# Calculated effective electron mass and mean nearest-neighbour distance of single layers

For 15 single layers we have calculated the effective electron mass and mean nearest-neighbour distance with LDA, using SIESTA, and the results are collected in the following table.

\begin{tabular}{lrr}
\hline
crystal & electron mass (mₑ) & mean nearest-neighbour distance (Å) \\
\hline
BN & 0.884 & 1.45 \\
ZrNCl & 0.591 & 2.31 \\
Ga6Se5S & 0.177 & 2.41 \\
AlSe & 0.346 & 2.45 \\
ZrPtSe2S2 & 0.392 & 2.46 \\
MgSnS2 & 0.275 & 2.48 \\
GaInSe2 & 0.149 & 2.55 \\
GeSn2Se3S3 & 0.314 & 2.55 \\
GaIn5Te2Se4 & 0.160 & 2.64 \\
PbBrF & 0.418 & 2.70 \\
ScSbTeSe2 & 0.129 & 2.78 \\
PbIF & 0.282 & 2.78 \\
BiSbSe3 & 0.110 & 2.86 \\
BiSbTe3 & 0.092 & 3.04 \\
BaSb2Te4 & 0.112 & 3.11 \\
\hline
\end{tabular}

The largest effective electron mass in the table belongs to BN (0.884 mₑ), the smallest to BiSbTe3 (0.092 mₑ). As a broad tendency, the crystals with the larger mean nearest-neighbour distance are those with the smaller effective electron mass, but the tendency admits exceptions.

The tendency does not hold for PbBrF and Ga6Se5S. Here the crystal with the larger mean nearest-neighbour distance, PbBrF (2.70 Å against 2.41 Å), has the larger effective electron mass: 0.418 mₑ against 0.177 mₑ. Among the 4 crystals that contain antimony, the mean effective electron mass is 0.111 mₑ. The remaining crystals have a mean of 0.363 mₑ.